**Computed mean nearest-neighbour distance and density of crystals that contain tin**

This table collects calculated mean nearest-neighbour distance and density for 10 crystals that contain tin. The calculations used PBE and were carried out in CP2K 2026.2. Mean atomic masses are taken from the chemical formulas, not from the calculations.

```
crystal	structure	mean atomic mass (u)	mean nearest-neighbour distance (Å)	density (g/cm³)
Ba2SnPbO6	P4/mmm	69.66	2.305	7.226
Sn2PbC3	P3m1	80.11	2.228	7.531
BaSrTiSnO6	Pmmm	48.75	2.181	5.928
ZrHf2Sn3N8	C2/m	65.46	2.151	7.916
SnTeO4	Cmmm	51.72	2.139	6.055
GeSnCO	R3m	54.84	2.111	5.901
Si5Ge2SnC4	P3m1	37.70	1.991	4.259
Si7GeSnC7	P3m1	29.50	1.938	4.014
Mg2SiSnN4	I-4	31.43	1.903	4.119
Si2GeSnO8	Imm2	31.29	1.820	5.352
```

The mean nearest-neighbour distance ranges from 1.820 Å for Si2GeSnO8 to 2.305 Å for Ba2SnPbO6. Ranked by mean nearest-neighbour distance, the crystals largely follow the same ranking in mean atomic mass, but the match is not exact. One exception is BaSrTiSnO6 compared with GeSnCO. Its mean nearest-neighbour distance of 2.181 Å exceeds the 2.111 Å of GeSnCO, while its mean atomic mass of 48.75 u is lower than the 54.84 u of GeSnCO.